For this report, the shear modulus and bulk modulus of 13 crystals that contain tantalum were calculated with EAM using LAMMPS 22 Jul 2025, and the results are collected in the following table. The column for mean atomic mass follows from the formula alone and is therefore not a calculated result.

```
crystal           mean atomic mass (u)  shear modulus (GPa)  bulk modulus (GPa)
TaW3 (Ama2)                      183.1                110.1                 241
TaW3 (P2/m)                      183.1                130.5                 278
Ta8Au (I4/mmm)                   182.7                 61.0                 177
Ta2W3Mo (Cmm2)                   168.2                112.8                 259
TaW5Mo2 (I4/mmm)                 161.5                134.9                 278
TaW2Mo (P2/m)                    161.1                122.8                 265
TaW2Mo (Pmmm)                    161.1                121.5                 262
Ta8Ni3Pt (P422)                  151.6                 51.7                 168
TiTa2W (C2/c)                    148.4                 74.6                 186
TaMo2 (I4/mmm)                   124.3                100.1                 238
TaFe (CsCl type)                 118.4                 48.8                 176
TaPd8 (I4/mmm)                   114.7                 33.0                 169
TaCo6Mo (P4/mmm)                  78.8                 54.8                 186
```

There is a tendency in the table for a higher bulk modulus to go together with a higher shear modulus, even if not every crystal fits it. An example that breaks the trend is TaFe, whose bulk modulus of 176 GPa is higher than the 168 GPa of Ta8Ni3Pt, but whose shear modulus of 48.8 GPa is lower than the 51.7 GPa of Ta8Ni3Pt.